**Tin vacancies: maximum shift of a host atom and defect formation energy**

Here are 16 tin vacancies. For each one the table gives the maximum shift of a host atom and defect formation energy. These are calculated values, from PET-OMat-S runs in UPET.

```
crystal,crystal structure,defect,max. shift of a host atom (Å),defect formation energy (eV)
Sn2TeSe,R-3m,"Sn vacancy, cell of 27 atoms",0.161,0.48
InPdSn,P3m1,"Sn vacancy, cell of 26 atoms",0.858,0.56
CoSn2,I4/mcm,"Sn vacancy, cell of 23 atoms",0.183,1.15
CuSn,NiAs type,"Sn vacancy, cell of 31 atoms",0.105,1.24
Cu5AgSn2,Pmm2,"Sn vacancy (site 2 of 2), cell of 31 atoms",0.138,1.49
Si2Sn3,Cm,"Sn vacancy (site 3 of 6), cell of 29 atoms",2.168,1.69
Si5GeSn2,Cm,"Sn vacancy (next to 1 Ge, 2 Si and 1 Sn), cell of 31 atoms",1.204,1.88
TiSn3TeS7,R3m,"Sn vacancy, cell of 23 atoms",1.817,2.11
MgCuSn,half-Heusler,"Sn vacancy, cell of 23 atoms",0.104,2.13
Si5Sn,P3m1,"Sn vacancy, cell of 23 atoms",0.701,2.21
SiSn,P3m1,"Sn vacancy (site 1 of 3), cell of 23 atoms",2.526,2.27
MnAuSn,half-Heusler,"Sn vacancy, cell of 23 atoms",0.056,2.33
Nb6SnPb,Pm-3,"Sn vacancy, cell of 31 atoms",0.106,4.15
BaSn2PbO6,Amm2,"Sn vacancy, cell of 29 atoms",0.845,6.75
Sn3N4,Fd-3m,"Sn vacancy (4-fold site), cell of 27 atoms",0.156,7.38
GeSnO4,Cmmm,"Sn vacancy, cell of 23 atoms",0.147,10.29
```

Of all the crystals here, the Sn vacancy in SiSn has the largest maximum shift of a host atom: 2.526 Å. At the other end sits the Sn vacancy in MnAuSn, with 0.056 Å. Do not look for a pattern between defect formation energy and maximum shift of a host atom here. The table shows none. The Sn vacancy in TiSn3TeS7 has a defect formation energy of 2.11 eV, and the Sn vacancy in MgCuSn one of 2.13 eV. That is nearly the same. Yet the maximum shift of a host atom is 1.817 Å for the Sn vacancy in TiSn3TeS7 and 0.104 Å for the Sn vacancy in MgCuSn.